Density, maximum zone-centre phonon frequency without LO shift and minimum optical phonon frequency of crystals that contain carbon

I ran PET-OMAD-S calculations in UPET 0.3.1 for 14 crystals that contain carbon. The table gives their density, maximum zone-centre phonon frequency without LO shift and minimum optical phonon frequency.

| crystal | density (g/cm³) | max. phonon at Γ, no LO shift (cm⁻¹) | min. optical phonon at Γ (cm⁻¹) |
|---|---|---|---|
| Ta2GeC (Immm) | 12.7 | 803 | 125.5 |
| ZrHf2CN2 (P3m1) | 11.4 | 624 | 101.8 |
| Hf2SiC (R-3m) | 10.8 | 589 | 118.4 |
| ZrHfCN (P4/mmm) | 10.2 | 571 | 179.8 |
| Mo2SiC (P-6m2) | 7.9 | 636 | 198.2 |
| Zr4C3O (Cmmm) | 6.9 | 635 | 170.5 |
| Sr2AgCBr (P4/mmm) | 5.1 | 656 | 31.9 |
| Ti3V3Al2C4 (P3m1) | 4.8 | 671 | 79.5 |
| Cs2PdC2 (P-3m1) | 4.7 | 1821 | 24.9 |
| SrScB4C4 (P4/m) | 3.7 | 1335 | 119.5 |
| ScB2C2 (P4/mbm) | 3.4 | 1412 | 167.6 |
| CO2 (C222_1) | 3.1 | 1234 | -126.2 |
| CaMgC2N4 (C2/m) | 2.4 | 2077 | 168.1 |
| LiAlC (P6_3/mmc) | 2.2 | 746 | -89.0 |

Density and maximum zone-centre phonon frequency without LO shift mostly move in opposite directions. Where the density is higher, the maximum zone-centre phonon frequency without LO shift is usually lower. Against this, Ta2GeC has a higher density than Zr4C3O (12.7 g/cm³ against 6.9 g/cm³). Its maximum zone-centre phonon frequency without LO shift, 803 cm⁻¹, is higher than that of Zr4C3O, 635 cm⁻¹. For maximum zone-centre phonon frequency without LO shift, CaMgC2N4 is at the top with 2077 cm⁻¹. ZrHfCN is at the bottom with 571 cm⁻¹. The mean maximum zone-centre phonon frequency without LO shift is 595 cm⁻¹ for the 3 crystals that contain hafnium. It is 1093 cm⁻¹ for all others. The phonon frequencies are listed in the table. Imaginary frequencies appear there with a negative sign. A structure with such a frequency is not stable in this form.